Shear modulus, bulk modulus and density of crystals of space group Amm2 that contain antimony

The table lists the shear modulus, bulk modulus and density of 9 crystals of space group Amm2 that contain antimony. All values were calculated with MACE-MPA-0 in MACE.

```
crystal	shear modulus (GPa)	bulk modulus (GPa)	density (g/cm³)
ScHf5FeSb2	45.47	107	11.014
ScNbGa2Sb2	44.17	91	7.199
La3Rh3Sn2Sb	35.77	91	8.595
AlGa3SbAs3	28.08	57	4.813
Al2In2SbAs3	24.43	57	4.705
Al2Ga2In4Sb3As5	22.99	51	5.024
In4Sb3P	17.86	44	5.281
GaIn3Sb4	18.94	43	5.424
Li6SbAs	27.91	34	2.749
```

ScHf5FeSb2 has the highest bulk modulus in the table, 107 GPa. The lowest bulk modulus belongs to Li6SbAs, at 34 GPa. Crystals with a higher bulk modulus tend to have a higher shear modulus as well. Al2Ga2In4Sb3As5 and Li6SbAs go against this. Although Al2Ga2In4Sb3As5 has the higher bulk modulus of the two (51 GPa and 34 GPa), its shear modulus of 22.99 GPa is lower than the 27.91 GPa of Li6SbAs. Crystals that contain indium, 4 in all, average 49 GPa in bulk modulus, against 76 GPa for the rest.